**Table of density, formation energy and mean nearest-neighbour distance for crystals of space group P-4m2**

This table holds calculated density, formation energy and mean nearest-neighbour distance for 9 crystals of space group P-4m2, obtained with PBEsol in Quantum ESPRESSO. The mean atomic mass came from the formula, not from the calculations.

| crystal | density (g/cm³) | mean atomic mass (u) | formation energy (eV/atom) | mean nearest-neighbour distance (Å) |
|---|---|---|---|---|
| Co3Cu3Sb2 | 9.7 | 76 | 0.149 | 2.628 |
| Mo8N5 | 9.5 | 64 | -0.432 | 2.089 |
| Cd6Te5S | 5.7 | 112 | -0.394 | 2.751 |
| NbV5Pt2 | 10.9 | 92 | -0.417 | 2.465 |
| GaIn2Cu3Se6 | 5.8 | 80 | -0.412 | 2.427 |
| Y2Mn2S3O3 | 4.6 | 43 | -1.758 | 2.177 |
| ZrAlTlAs2 | 6.0 | 94 | -0.210 | 2.735 |
| Al2In4Sb4PN | 5.3 | 87 | 0.033 | 2.537 |
| RuW7 | 18.4 | 173 | 0.147 | 2.569 |

For mean nearest-neighbour distance, the extremes were Cd6Te5S at 2.751 Å and Mo8N5 at 2.089 Å. A larger mean nearest-neighbour distance tended to go with a higher mean atomic mass. This did not hold for Co3Cu3Sb2 and NbV5Pt2. Co3Cu3Sb2 had a larger mean nearest-neighbour distance (2.628 Å, against 2.465 Å for NbV5Pt2), and yet its mean atomic mass was lower: 76 u against 92 u.